Calculated net spin moments per atom of crystals that contain iron

The following table gives calculated values for the net spin moments per atom of 12 crystals that contain iron. The calculations were carried out in VASP 6.6.1 with AM05. It should be mentioned that the crystal structures were taken from an earlier relaxation with PBEsol. The mean atomic mass is included for comparison. It is fixed by the formula and is not a computed result.

| crystal | structure | mean atomic mass (u) | net moment per atom (μB) |
|---|---|---|---|
| Fe2PtIr | P4/mmm | 124.75 | 0.0 |
| Fe3Mo3Sn2 | Amm2 | 86.60 | 0.9 |
| Fe2Cu2Te3S | C2 | 81.71 | 0.6 |
| Ta2FeRuPb4O12 | I4/mmm | 76.98 | 0.3 |
| Fe9Pd2Pt | P4/mmm | 75.88 | 2.1 |
| Fe3Co4Pt | Cmmm | 74.79 | 1.9 |
| TaFePb2O6 | P4/mmm | 74.72 | 0.4 |
| Fe3Ni4Pt | R-3m | 74.67 | 1.3 |
| Fe2PBr | R-3m | 55.64 | 0.5 |
| FeNi2Si | Heusler | 50.33 | 0.8 |
| Cr2FeO4 | spinel | 31.98 | 0.3 |
| Fe3PO7 | R3m | 28.23 | 1.4 |

The net spin moment per atom ranges from 0.0 μB for Fe2PtIr to 2.1 μB for Fe9Pd2Pt. For the crystals listed, net spin moment per atom and mean atomic mass appear to be unrelated. The 4 crystals that contain platinum have a mean net spin moment per atom of 1.3 μB, while the others have a mean of 0.7 μB.